## Table of elastic constant C11, Young's modulus and maximum zone-centre phonon frequency without LO shift, crystals of two elements

Calculations with PET-OMat-S+D3(BJ) in UPET gave the elastic constant C11, Young's modulus and maximum zone-centre phonon frequency without LO shift shown here. The set covers 7 crystals of two elements.

| crystal | structure | C11 (GPa) | Young's modulus (GPa) | max. phonon at Γ, no LO shift (cm⁻¹) |
|---|---|---|---|---|
| Sn3N4 | I-43d | 80.99 | 81.56 | 691.0 |
| GaN | zinc blende | 261.43 | 267.38 | 528.9 |
| InP | wurtzite | 107.56 | 80.19 | 327.9 |
| Sb2S3 | R-3m | 81.45 | 50.99 | 283.9 |
| InSb | zinc blende | 47.68 | 33.40 | 167.6 |
| Sb2Te3 | R-3m | 54.83 | 38.05 | 161.2 |
| Bi2Te3 | R-3m | 66.79 | 46.50 | 144.8 |

The maximum zone-centre phonon frequency without LO shift is highest for Sn3N4 and lowest for Bi2Te3. The two values are 691.0 cm⁻¹ and 144.8 cm⁻¹. A higher Young's modulus usually goes with a higher maximum zone-centre phonon frequency without LO shift in this table. Bi2Te3 goes against this. Its Young's modulus is higher than that of InSb (46.50 GPa against 33.40 GPa). Yet its maximum zone-centre phonon frequency without LO shift is lower (144.8 cm⁻¹ against 167.6 cm⁻¹). The Young's modulus hardly separates Sn3N4 (81.56 GPa) from InP (80.19 GPa). The maximum zone-centre phonon frequency without LO shift does, at 691.0 cm⁻¹ and 327.9 cm⁻¹.